# Band gap, ionisation energy, mean nearest-neighbour distance and electron affinity of sheets that contain bismuth

The table below gathers 16 sheets that contain bismuth and gives their band gap, ionisation energy, mean nearest-neighbour distance and electron affinity, all calculated with PBEsol in SIESTA.

\begin{tabular}{lrrrr}
\hline
crystal & band gap (eV) & ionisation energy (eV) & mean nearest-neighbour distance (Å) & electron affinity (eV) \\
\hline
BiI3 & 2.6 & 6.5 & 3.09 & 3.93 \\
BiSbI6 & 2.3 & 6.3 & 3.05 & 3.94 \\
BiBr3 & 3.0 & 7.2 & 2.89 & 4.27 \\
GeBiSbTe3Se & 0.8 & 5.1 & 2.97 & 4.34 \\
BiSb3Te4Se2 & 0.7 & 5.1 & 2.99 & 4.38 \\
Bi3SbTe6 & 0.9 & 5.3 & 3.07 & 4.45 \\
GeBiSbTe2Se2 & 0.9 & 5.7 & 2.91 & 4.78 \\
Bi2Te2S & 0.9 & 5.8 & 2.91 & 4.86 \\
BiSb3Se6 & 0.6 & 5.6 & 2.84 & 4.96 \\
BiClO & 2.6 & 7.5 & 2.58 & 4.97 \\
Bi2Se3 & 0.9 & 5.9 & 2.91 & 5.00 \\
BiIO & 1.5 & 6.5 & 2.70 & 5.01 \\
Bi4Te3S3 & 0.5 & 5.6 & 2.87 & 5.11 \\
BiSb3Se2S4 & 0.8 & 5.9 & 2.72 & 5.17 \\
Bi4TeS5 & 1.0 & 6.4 & 2.82 & 5.40 \\
Bi2S3 & 1.0 & 6.5 & 2.79 & 5.48 \\
\hline
\end{tabular}

In most cases, the crystals with the larger mean nearest-neighbour distance turn out to be the ones with the smaller electron affinity. The comparison between Bi4TeS5 and BiClO breaks the pattern. The mean nearest-neighbour distance is 2.82 Å for Bi4TeS5 and 2.58 Å for BiClO, but the electron affinity of Bi4TeS5, 5.40 eV, is larger than the 4.97 eV found for BiClO. BiI3 has the smallest electron affinity in the table (3.93 eV), and Bi2S3 the largest (5.48 eV). Averaged over the 5 crystals that contain sulfur, the electron affinity comes to 5.20 eV. The remaining crystals average 4.55 eV.